# Results for crystals of space group R-3m that contain carbon: elastic constant C12, elastic constant C33 and band gap

This table records the elastic constant C12, elastic constant C33 and band gap obtained for 8 crystals of space group R-3m that contain carbon. All values were calculated with LDA in SIESTA 5.4.2.

```
crystal,C12 (GPa),C33 (GPa),band gap (eV)
C,221.30,42,0.000
CaP2C,31.75,77,0.508
CaAs2C,26.97,79,0.464
CaCN2,44.72,229,3.512
In2CN,108.24,272,0.000
SnC,61.25,273,0.000
Sc2CN,144.54,337,0.000
SiC,80.58,514,0.354
```

The mean band gap was 1.495 eV for the 3 crystals that contain calcium, and 0.071 eV for the rest. Band gap and elastic constant C12 tended to move in opposite directions: where the band gap was larger, the elastic constant C12 was mostly lower. Against this tendency, the elastic constant C12 of CaCN2 (44.72 GPa) was higher than that of CaAs2C (26.97 GPa), even though its band gap was larger (3.512 eV against 0.464 eV).